Lattice parameter b, formation energy and lattice parameter a of crystals of space group I2_12_12_1

The table below lists lattice parameter b, formation energy and lattice parameter a for 7 crystals of space group I2_12_12_1, all calculated with MACE-MPA-0+D3(BJ) in MACE 0.3.16.

| crystal | b (Å) | formation energy (eV/atom) | a (Å) |
|---|---|---|---|
| SnSeS | 5.6843 | −0.378 | 5.6001 |
| LaZrNO2 | 5.8624 | −2.948 | 5.8779 |
| ZnSnSbP | 5.9292 | −0.035 | 5.8152 |
| ZnSnAsP | 5.7740 | −0.155 | 5.7335 |
| MgZnSiO4 | 6.8770 | −2.600 | 6.5522 |
| Zn2SeS | 5.5396 | −0.772 | 5.5241 |
| ZnCdSiO4 | 7.1261 | −2.085 | 6.7505 |

The largest lattice parameter b in the table belongs to ZnCdSiO4 at 7.1261 Å, and the smallest to Zn2SeS at 5.5396 Å. Mostly, the crystals with a larger lattice parameter b also show a larger lattice parameter a.

Against the tendency, ZnSnSbP and LaZrNO2 stand the other way round in lattice parameter a: ZnSnSbP has the larger lattice parameter b (5.9292 Å vs. 5.8624 Å), but a lattice parameter a of 5.8152 Å, which is smaller than 5.8779 Å. Splitting the table, the 3 crystals that contain oxygen average 6.6218 Å in lattice parameter b, and the others 5.7318 Å.